# Calculated band gap on the k-point mesh and maximum atomic spin moment of crystals that contain oxygen

Calculations with r2SCAN, carried out in VASP 6.6.1, provided the band gap on the k-point mesh and maximum atomic spin moment of the 13 crystals that contain oxygen given in the table. Prior to these calculations, all structures had been relaxed with PBE+U. A gap below 0.1 eV counts as zero. The mean atomic mass is not a calculated quantity. It follows directly from the chemical formula.

| crystal | mean atomic mass (u) | gap on the k-point mesh (eV) | max. spin moment of an atom (μB) |
|---|---|---|---|
| Ba2MnTl2O6 (I4/mmm) | 75.9 | 0.0 | 4.0 |
| NaCoSiO4 (Pnma) | 24.9 | 1.0 | 3.0 |
| SrV3MnO10 (P-1) | 30.4 | 0.7 | 2.6 |
| V4BiO10 (C2/m) | 38.2 | 0.0 | 1.1 |
| Na3CrO3 (P2_13) | 24.1 | 0.8 | 2.7 |
| CaAl2Fe2O7 (R-3c) | 26.5 | 2.8 | 4.0 |
| Zn4InFeO7 (P6_3/mmc) | 41.9 | 0.3 | 4.1 |
| LiMn3Co2O8 (Cm) | 29.8 | 0.4 | 3.7 |
| MnZnO3 (R-3) | 33.7 | 1.9 | 2.9 |
| Li3CoP2O8 (P2_1/m) | 19.3 | 1.1 | 3.1 |
| Na4Ti3Mn2O12 (P-3) | 25.6 | 2.0 | 2.7 |
| VAl3Ag4O8 (R-3m) | 43.2 | 0.0 | 1.8 |
| La2Mn2O7 (Cmc2_1) | 45.4 | 0.5 | 2.9 |

Of the crystals listed, Zn4InFeO7 has the largest maximum atomic spin moment (4.1 μB) and V4BiO10 the smallest maximum atomic spin moment (1.1 μB). Within this set, the band gaps on the k-point mesh and maximum atomic spin moments show no evident correlation. When the crystals are divided according to whether they contain vanadium, the mean maximum atomic spin moment is 1.8 μB for the 3 that do and 3.3 μB for those that do not. Whether every one of these crystals can be synthesised cannot be determined from such calculations, and some are known only as hypothetical structures.